# Exercise on crystals that contain gallium: volume per atom and density

For this exercise we calculated the volume per atom and density of 10 crystals that contain gallium with MACE-MPA-0, using MACE, and collected the results in the table. The column with the mean atomic mass comes straight from the formula, not from the calculations.

```
crystal      structure  volume per atom (Å³)  density (g/cm³)  mean atomic mass (u)
MgAlGaO4           R3m                 10.64            4.125                 26.43
Al2GaInS6        P-6m2                 20.95            3.415                 43.09
BaGa2SnO6       P4/mmm                 12.24            6.668                 49.15
Ga3BAs3N            Cm                 18.54            5.136                 57.34
AlGa7Sb2P6          Pm                 23.03            4.256                 59.03
Ga3As2N           Imm2                 19.25            5.362                 62.17
AlGa2As3            Cc                 23.65            4.578                 65.20
Zr3Ga2          P4/mbm                 20.18            6.800                 82.62
AlGaIn2Sb4          Pm                 32.92            5.129                101.67
GaIn3Te2Se2         C2                 31.94            5.377                103.42
```

In most cases, the crystal with the higher mean atomic mass also has the larger volume per atom. Compare Ga3BAs3N with Al2GaInS6. Although Ga3BAs3N has the higher mean atomic mass of the two (57.34 u against 43.09 u), its volume per atom of 18.54 Å³ is smaller than the 20.95 Å³ of Al2GaInS6.